For 8 crystals of two elements, lattice thermal conductivity at 300 K, linear thermal expansion coefficient at 300 K and volume per atom were calculated with PBEsol using VASP 6.6.1. The results are listed below.

| crystal | structure | lattice thermal conductivity at 300 K (W/(m K)) | linear thermal expansion at 300 K (×10⁻⁶/K) | volume per atom (Å³) |
|---|---|---|---|---|
| RuS2 | Pa-3 | 36.0 | 5.9 | 14.47 |
| RuSi | P2_13 | 15.1 | 5.6 | 12.90 |
| OsSi | P2_13 | 15.3 | 4.4 | 13.39 |
| Si3Sn | R3m | 44.1 | 3.8 | 23.32 |
| BaS | rock salt | 7.2 | 12.9 | 31.72 |
| Na2O | antifluorite | 8.1 | 26.5 | 14.09 |
| Ca2Si | antifluorite | 7.4 | 13.5 | 29.79 |
| AlAs | P4_2/mnm | 22.5 | 3.0 | 24.04 |

Values of linear thermal expansion coefficient at 300 K range from 3.0 ×10⁻⁶/K for AlAs to 26.5 ×10⁻⁶/K for Na2O. The table shows a tendency for lattice thermal conductivity at 300 K to be lower where linear thermal expansion coefficient at 300 K is larger. RuS2 and OsSi run against this tendency. RuS2 has the larger linear thermal expansion coefficient at 300 K, 5.9 ×10⁻⁶/K against 4.4 ×10⁻⁶/K, yet its lattice thermal conductivity at 300 K is higher: 36.0 W/(m K) against 15.3 W/(m K).